### Lattice parameter c, formation energy, band gap and effective hole mass of crystals of space group Pmm2

Here you will find 6 crystals of space group Pmm2, each with its lattice parameter c, formation energy, band gap and effective hole mass as calculated in GPAW at the LDA level.

```
crystal,c (Å),formation energy (eV/atom),band gap (eV),hole mass (mₑ)
Zr2HfTiO8,5.0957,-3.7023,2.7,1.5
TiSnPb2O6,4.0767,-2.1577,2.4,0.5
Zr2SnPbO6,4.2245,-2.7889,1.5,0.5
B4SbAsP2,4.7367,-0.0677,0.6,0.3
Al4SbAsP2,5.6379,-0.4208,0.5,0.4
In4AsP3,5.8536,-0.2204,0.3,0.1
```

A larger effective hole mass tends to come with a larger band gap in this table. It does not hold for Al4SbAsP2 and B4SbAsP2. Here the crystal with the larger effective hole mass, Al4SbAsP2 (0.4 mₑ against 0.3 mₑ), is also the one whose band gap is smaller (0.5 eV against 0.6 eV). The 3 crystals that contain oxygen have a mean effective hole mass of 0.8 mₑ, the others one of 0.3 mₑ.

The band gaps here come from LDA, which usually gives smaller values than experiment.